For 14 crystals that contain tantalum, density of states near the Fermi level, mean nearest-neighbour distance and formation energy were calculated with MS-B86bl in VASP and are tabulated below.

| crystal | structure | DOS within 0.2 eV of the Fermi level (states/eV per atom) | mean nearest-neighbour distance (Å) | formation energy (eV/atom) |
|---|---|---|---|---|
| Ti2TaMo3 | P4/mmm | 1.517 | 2.746 | −0.0626 |
| TaW | Fd-3m | 0.696 | 2.782 | −0.0724 |
| TaW2Mo3 | P4/mmm | 0.482 | 2.736 | −0.1016 |
| TaGe | Cmcm | 0.572 | 2.593 | −0.1028 |
| Ta4W5 | P-3m1 | 0.610 | 2.737 | −0.1131 |
| TaNb2Mo3 | P4/mmm | 0.594 | 2.779 | −0.1545 |
| HfTaAl4 | F-43m | 0.456 | 2.740 | −0.2939 |
| HfTaWC3 | Imm2 | 0.325 | 2.219 | −0.4527 |
| HfTaMoC3 | Imm2 | 0.375 | 2.223 | −0.4819 |
| TaAlCoRu | P4mm | 0.551 | 2.596 | −0.5111 |
| TaAlCoIr | P4mm | 0.572 | 2.551 | −0.6102 |
| HfTaVC3 | Imm2 | 0.377 | 2.185 | −0.6307 |
| TaAlCoPt | P4mm | 0.480 | 2.538 | −0.6673 |
| HfTaNbC3 | Imm2 | 0.285 | 2.246 | −0.7444 |

Of all entries, Ti2TaMo3 has the highest formation energy, at −0.0626 eV/atom, and HfTaNbC3 the lowest, at −0.7444 eV/atom. Crystals whose formation energy is higher tend to have a larger mean nearest-neighbour distance as well.

An exception: TaW2Mo3 has the higher formation energy (−0.1016 eV/atom against −0.1545 eV/atom for TaNb2Mo3) but a smaller mean nearest-neighbour distance (2.736 Å against 2.779 Å). Mean formation energy: −0.5774 eV/atom for the 4 crystals that contain carbon, −0.2690 eV/atom for the others.